The table lists the degree of spin polarisation near the Fermi level and net spin moment per atom of 10 crystals of four elements, calculated with r2SCAN in the unnamed plane-wave code. The geometries used were relaxed with PBEsol in advance. Some of these crystals exist only on paper, and calculations like these do not show which of them can be made.

```
crystal,degree of spin polarisation (%),net moment per atom (μB)
Y2MnNiPb2 (P-4m2),2,0.80
Sr2Mn2ZnSb3 (I4mm),10,0.90
Sr2Mn2ZnAs3 (I4mm),13,0.81
Sr2Mn2ZnPb3 (I4mm),22,0.86
EuZn2AlPt (Imm2),25,1.40
EuAlGa2Pt (Imm2),31,1.38
CsEuGa4H4 (P2/m),59,0.67
NbMnTlCo (F-43m),68,1.04
Nd2GaAu2Bi (P-6m2),76,1.22
SmYO2F2 (R3m),100,0.83
```

The degree of spin polarisation near the Fermi level does not follow the net spin moment per atom in any clear way here. Crystals that contain zinc (4 in the table) average 18 % in degree of spin polarisation near the Fermi level, and the rest 56 %. SmYO2F2 has the highest degree of spin polarisation near the Fermi level (100 %), while Y2MnNiPb2 has the lowest degree of spin polarisation near the Fermi level (2 %).